Maximum atomic spin moment and surface energy computed for films with (110) faces

This table contains calculated values of maximum atomic spin moment and surface energy for 10 films with (110) faces. The calculations used PBEsol and were carried out in FLEUR.

| crystal | crystal structure | film | max. spin moment of an atom (μB) | surface energy (J/m²) |
|---|---|---|---|---|
| GdZn(110) | CsCl type | 5.0 Å | 7.15 | 1.13 |
| GdS(110) | rock salt | 9.8 Å | 6.92 | 1.25 |
| MnNi2Sn(110) | Heusler | 8.4 Å | 3.72 | 1.48 |
| FePt(110) | P4/mmm | 9.5 Å | 3.11 | 2.54 |
| FeNi2Pt(110) | Pmmm | 4.2 Å | 3.00 | 2.07 |
| FeNi(110) | P4/mmm | 3.5 Å | 2.87 | 2.72 |
| FeCo(110) | CsCl type | 7.9 Å | 2.84 | 2.66 |
| CoNiPt2(110) | Pmmm | 4.3 Å | 2.03 | 2.08 |
| Al2CoRu(110) | Heusler | 4.1 Å | 1.03 | 2.57 |
| V2MnCo(110) | P4/mmm | 4.0 Å | 0.00 | 2.70 |

The highest surface energy in the table belongs to FeNi(110) (2.72 J/m²), the lowest to GdZn(110) (1.13 J/m²). In general, where the maximum atomic spin moment is larger, the surface energy is lower. Compare FeNi(110) (maximum atomic spin moment 2.87 μB, surface energy 2.72 J/m²) with Al2CoRu(110) (maximum atomic spin moment 1.03 μB, surface energy 2.57 J/m²). Here the crystal with the larger maximum atomic spin moment has the higher surface energy. Splitting the table into the 4 crystals that contain cobalt and the remainder gives mean surface energies of 2.50 J/m² and 1.86 J/m², respectively.